The following table holds calculated values of the maximum gap near the Fermi level and change in volume per atom for 9 gallium-doped crystals. The calculations were done with PBE in CP2K.

| crystal | crystal structure | defect | max. gap near the Fermi level (eV) | change in volume (%) |
|---|---|---|---|---|
| ZnCdSe2 | P3m1 | Ga-doped, cell of 32 atoms | 0.32 | 1.4 |
| SiGe | R3m | Ga-doped, cell of 32 atoms | 0.34 | 0.6 |
| Si2Ge | Cm | Ga-doped, cell of 24 atoms | 0.41 | 0.8 |
| Si5Ge3 | P-43m | Ga-doped, cell of 32 atoms | 0.53 | 0.5 |
| ZrSiC2 | P6_3mc | Ga-doped, cell of 32 atoms | 0.90 | 1.3 |
| GeO2 | P4_2/mnm | Ga-doped, cell of 24 atoms | 1.05 | 1.1 |
| ScAlN2 | P4/mmm | Ga-doped, +2% biaxial strain in the (001) plane, cell of 32 atoms | 1.14 | -1.0 |
| Si | I-43m | Ga-doped, cell of 46 atoms | 1.18 | 0.5 |
| HfGeSn2O8 | Cmm2 | Ga-doped, cell of 24 atoms | 1.61 | -1.9 |

The change in volume per atom and the maximum gap near the Fermi level broadly run in opposite directions: the crystals with a larger change in volume per atom mostly have a smaller maximum gap near the Fermi level. An exception is seen with Ga-doped ZrSiC2 and Ga-doped SiGe: Ga-doped ZrSiC2 has the larger change in volume per atom (1.3 % against 0.6 %), yet its maximum gap near the Fermi level (0.90 eV) is larger than that of Ga-doped SiGe (0.34 eV). The change in volume per atom is largest for Ga-doped ZnCdSe2 (1.4 %) and smallest for Ga-doped HfGeSn2O8 (-1.9 %).